Point defects in crystals that contain carbon, calculated maximum gap near the Fermi level, defect formation energy and maximum shift of a host atom

The table lists the maximum gap near the Fermi level, defect formation energy and maximum shift of a host atom of 6 point defects in crystals that contain carbon, calculated with PBE in the unnamed plane-wave code.

| crystal | crystal structure | defect | max. gap near the Fermi level (eV) | defect formation energy (eV) | max. shift of a host atom (Å) |
|---|---|---|---|---|---|
| C | diamond | C interstitial, cell of 33 atoms | 0.89 | 11.3 | 0.63 |
| GeC | wurtzite | Ge interstitial, cell of 49 atoms | 1.03 | 10.7 | 0.25 |
| TiSiC2 | Cm | Si vacancy (site 4 of 5), cell of 39 atoms | 0.31 | 5.4 | 1.68 |
| SiC | wurtzite | C-on-Si antisite, cell of 48 atoms | 2.32 | 2.9 | 0.22 |
| Cd2AgCCl | P4mm | Cl vacancy, cell of 29 atoms | 0.63 | 1.9 | 0.68 |
| Si4SnC5 | P3m1 | Si-on-Sn antisite, cell of 40 atoms | 1.03 | -3.2 | 0.24 |

Where the maximum shift of a host atom is larger, the maximum gap near the Fermi level is mostly smaller. The largest and smallest values of the maximum shift of a host atom are those of the Si vacancy in TiSiC2 (1.68 Å) and the C-on-Si antisite in SiC (0.22 Å). The defects considered are neutral. Their energies are given with respect to exchange of atoms with the pure elements.